For 9 crystals of space group Pmmm, I calculated the maximum zone-centre phonon frequency without LO shift and Poisson's ratio with PET-MAD-S 1.6 as implemented in UPET. The results are collected in the following table.

```
crystal       max. phonon at Γ, no LO shift (cm⁻¹)  Poisson's ratio
TiTaW6                                       261.8           0.2959
NbVSiGe                                      337.8           0.3314
Zr3GeO8                                      845.4           0.3038
Y2ScInN4                                     597.9           0.2212
TaNbW2                                       216.3           0.3262
TaVW2                                        259.8           0.3187
ScTaH2                                      1564.4           0.2677
TiTaSi2                                      408.1           0.2902
Cs2Pb2Br3Cl3                                 218.1           0.3161
```

I obtain the highest Poisson's ratio for NbVSiGe, with 0.3314, and the lowest for Y2ScInN4, with 0.2212. There is a general tendency for the maximum zone-centre phonon frequency without LO shift to be lower when the Poisson's ratio is higher. This does not hold for NbVSiGe and Cs2Pb2Br3Cl3. Although the Poisson's ratio of NbVSiGe is higher (0.3314 compared with 0.3161), its maximum zone-centre phonon frequency without LO shift of 337.8 cm⁻¹ is higher than the 218.1 cm⁻¹ of Cs2Pb2Br3Cl3.